Data for boron-doped crystals that contain oxygen: maximum atomic spin moment and gap between filled and empty levels

For each of 9 boron-doped crystals that contain oxygen, the table gives the maximum atomic spin moment and gap between filled and empty levels as calculated with HSE06 in the unnamed plane-wave code. Crystal structures were relaxed beforehand with r2SCAN.

```
crystal,crystal structure,defect,max. spin moment of an atom (μB),gap between filled and empty levels (eV)
ZnSiO3,R-3,"B-doped, cell of 40 atoms",0.2,0.000
BaO2,I4/mmm,"B-doped, cell of 24 atoms",0.1,0.573
ZrSiO4,I4_1/a,"B-doped, cell of 60 atoms",0.2,0.624
Si3GeO8,C2,"B-doped, cell of 48 atoms",0.3,1.248
ZnMoO4,–,"B-doped, sheet, cell of 36 atoms",0.5,1.348
GeO2,Pbcn,"B-doped, cell of 24 atoms",0.6,1.857
ScGaSiGeO7,P1,"B-doped, cell of 44 atoms",0.5,2.190
SrSiO3,C2/c,"B-doped, cell of 30 atoms",0.4,2.554
Mg2SiO4,Cmc2_1,"B-doped, cell of 42 atoms",0.6,2.636
```

The table shows a broad positive relation between maximum atomic spin moment and gap between filled and empty levels: a larger maximum atomic spin moment usually accompanies a larger gap between filled and empty levels. An exception is B-doped GeO2: its maximum atomic spin moment is larger than that of B-doped SrSiO3 (0.6 μB against 0.4 μB), yet its gap between filled and empty levels is smaller (1.857 eV against 2.554 eV). The gap between filled and empty levels is largest for B-doped Mg2SiO4 and smallest for B-doped ZnSiO3, at 2.636 eV and 0.000 eV respectively.